# Point defects in crystals that contain arsenic: calculated change in volume per atom and maximum gap near the Fermi level

The table below lists the change in volume per atom and maximum gap near the Fermi level of 8 point defects in crystals that contain arsenic, all calculated with PBEsol in GPAW.

```
crystal	crystal structure	defect	change in volume (%)	max. gap near the Fermi level (eV)
Al5GaAs6	P3m1	In-doped, cell of 48 atoms	0.827	1.13
Al4AsP3	Pm	12.5% Ge	0.038	0.97
BAsO4	I-4	Ge-doped, cell of 30 atoms	1.187	4.26
AlGaInAs3	P3m1	S-doped, cell of 24 atoms	0.109	0.31
AlGa2As3	Imm2	Zn-doped, cell of 30 atoms	-0.352	0.88
GaAs	zinc blende	Br-doped, cell of 54 atoms	2.123	0.21
Be2SiGeAs4	I-4	S-doped, cell of 32 atoms	-0.621	0.34
Al4In2As3P3	Cm	16.7% Si	0.696	0.95
```

No clear connection between the maximum gap near the Fermi level and the change in volume per atom was found in this set. The maximum gap near the Fermi level ranged from 0.21 eV for Br-doped GaAs to 4.26 eV for Ge-doped BAsO4, so these two crystals had the smallest and the largest maximum gap near the Fermi level in the set.